### Crystals of three elements and their band gaps

For 6 crystals of three elements I have computed the band gaps with revPBE, using PySCF 2.15.1. The results are collected in the table below. The geometries come from an earlier relaxation with rev-vdW-DF2. Unlike the other columns, the mean atomic mass requires no calculation of the kind described here, since it is fixed by the formula. Measured band gaps are usually larger than those obtained with revPBE.

| crystal | structure | band gap (eV) | mean atomic mass (u) |
|---|---|---|---|
| Re2Te3Se | P3m1 | 0.000 | 139.0 |
| W2Te3Se | P3m1 | 0.766 | 138.2 |
| Mo2Te3Se | P3m1 | 0.608 | 108.9 |
| AlTlBr4 | C2/m | 2.634 | 91.8 |
| GeSb2Se4 | R3m | 0.272 | 90.3 |
| TiReS4 | P-6m2 | 0.000 | 60.4 |

I can see no clear relation between mean atomic mass and band gap in this table. AlTlBr4 and GeSb2Se4 have nearly the same mean atomic mass, 91.8 u and 90.3 u, but clearly different band gaps: 2.634 eV and 0.272 eV.